For this part of the report, 21 crystals that contain cobalt were calculated with r2SCAN in the unnamed code, and their formation energy, density and mean nearest-neighbour distance are given in the table.

<table>
<tr><th>crystal</th><th>structure</th><th>formation energy (eV/atom)</th><th>density (g/cm³)</th><th>mean nearest-neighbour distance (Å)</th></tr>
<tr><td>LiCoF4</td><td>P2_1/c</td><td>−2.524</td><td>3.69</td><td>1.90</td></tr>
<tr><td>Co2MoB4</td><td>Immm</td><td>−0.354</td><td>7.53</td><td>1.93</td></tr>
<tr><td>CaCo2O4</td><td>Cmcm</td><td>−1.798</td><td>5.58</td><td>1.96</td></tr>
<tr><td>SrCo2O3</td><td>Cmmm</td><td>−1.636</td><td>5.38</td><td>1.99</td></tr>
<tr><td>MgCd3Co2O6</td><td>P31m</td><td>−1.369</td><td>5.72</td><td>2.01</td></tr>
<tr><td>TiCdCo6C2</td><td>P4/mmm</td><td>0.021</td><td>8.47</td><td>2.02</td></tr>
<tr><td>CoNiSi2</td><td>Pmn2_1</td><td>−0.457</td><td>6.17</td><td>2.26</td></tr>
<tr><td>Co7PtSiGe7</td><td>Cm</td><td>−0.152</td><td>9.05</td><td>2.32</td></tr>
<tr><td>MgCo6Si6</td><td>P6/mmm</td><td>−0.351</td><td>6.01</td><td>2.34</td></tr>
<tr><td>Mn4Al4Co3NiSi4</td><td>P-43m</td><td>−0.334</td><td>6.42</td><td>2.40</td></tr>
<tr><td>Ti3Co3SiGe2</td><td>P-6</td><td>−0.612</td><td>6.89</td><td>2.40</td></tr>
<tr><td>ZnFe2Co4Si</td><td>P4/nmm</td><td>−0.277</td><td>8.27</td><td>2.41</td></tr>
<tr><td>V2CoRuGe2</td><td>Pmn2_1</td><td>−0.215</td><td>8.35</td><td>2.43</td></tr>
<tr><td>Hf3CoNiSi3</td><td>Cmc2_1</td><td>−0.858</td><td>10.20</td><td>2.43</td></tr>
<tr><td>Ti4Co7Ge6</td><td>Im-3m</td><td>−0.436</td><td>7.90</td><td>2.44</td></tr>
<tr><td>AlGa4Co5</td><td>P4/mmm</td><td>−0.251</td><td>8.71</td><td>2.46</td></tr>
<tr><td>TaAlCoNi</td><td>P4mm</td><td>−0.375</td><td>10.65</td><td>2.50</td></tr>
<tr><td>TiAl2Co</td><td>P4/mmm</td><td>−0.478</td><td>4.91</td><td>2.54</td></tr>
<tr><td>In4Co7Au</td><td>P2/m</td><td>0.196</td><td>10.29</td><td>2.58</td></tr>
<tr><td>ThCo2</td><td>cubic Laves</td><td>0.001</td><td>12.60</td><td>2.68</td></tr>
<tr><td>CoAu5Sn6</td><td>P-3m1</td><td>−0.092</td><td>11.22</td><td>2.74</td></tr>
</table>

I found that a higher density usually went together with a higher formation energy. The trend was broken by Hf3CoNiSi3 and Mn4Al4Co3NiSi4: although the density of Hf3CoNiSi3 (10.20 g/cm³) was higher than that of Mn4Al4Co3NiSi4 (6.42 g/cm³), its formation energy (−0.858 eV/atom) was lower than that of Mn4Al4Co3NiSi4 (−0.334 eV/atom). A second departure from the tendency appeared for TaAlCoNi against V2CoRuGe2. The higher density belonged to TaAlCoNi (10.65 g/cm³, compared with 8.35 g/cm³ for V2CoRuGe2), but the formation energy we calculated for TaAlCoNi (−0.375 eV/atom) is lower than that for V2CoRuGe2 (−0.215 eV/atom).